**Computed net spin moments per atom of crystals of space group P4/mmm**

The net spin moments per atom shown in the table for 11 crystals of space group P4/mmm are not measured but computed, using r2SCAN+rVV10 as implemented in the unnamed code. The structures used here were not relaxed with the same method but had been relaxed beforehand with PBE. The mean atomic mass requires no calculation of the crystal at all, since it follows from the formula. Whether all of these crystals can be made is not something calculations of this kind can show, and a number of them exist only on paper.

```json
[
  {"crystal": "SrFe2SnO6", "mean atomic mass (u)": 41, "net moment per atom (μB)": 0.771},
  {"crystal": "Fe4Co3Pt", "mean atomic mass (u)": 74, "net moment per atom (μB)": 2.311},
  {"crystal": "MnZnF4", "mean atomic mass (u)": 33, "net moment per atom (μB)": 0.833},
  {"crystal": "Fe5Co2Pd3", "mean atomic mass (u)": 72, "net moment per atom (μB)": 2.012},
  {"crystal": "MgMnF4", "mean atomic mass (u)": 26, "net moment per atom (μB)": 0.833},
  {"crystal": "Al2CoRh", "mean atomic mass (u)": 54, "net moment per atom (μB)": 0.094},
  {"crystal": "MnFe6Co", "mean atomic mass (u)": 56, "net moment per atom (μB)": 2.560},
  {"crystal": "Fe4Co3Ni", "mean atomic mass (u)": 57, "net moment per atom (μB)": 2.308},
  {"crystal": "ScTaCo2", "mean atomic mass (u)": 86, "net moment per atom (μB)": 0.507},
  {"crystal": "SrHfFe2O6", "mean atomic mass (u)": 47, "net moment per atom (μB)": 0.722},
  {"crystal": "SrZrFe2O6", "mean atomic mass (u)": 39, "net moment per atom (μB)": 0.738}
]
```

No clear trend emerges when the mean atomic mass is set against the net spin moment per atom for the crystals listed here. Among the crystals in the table, 7 contain iron. Their mean net spin moment per atom is 1.632 μB, whereas the mean for the others is 0.567 μB.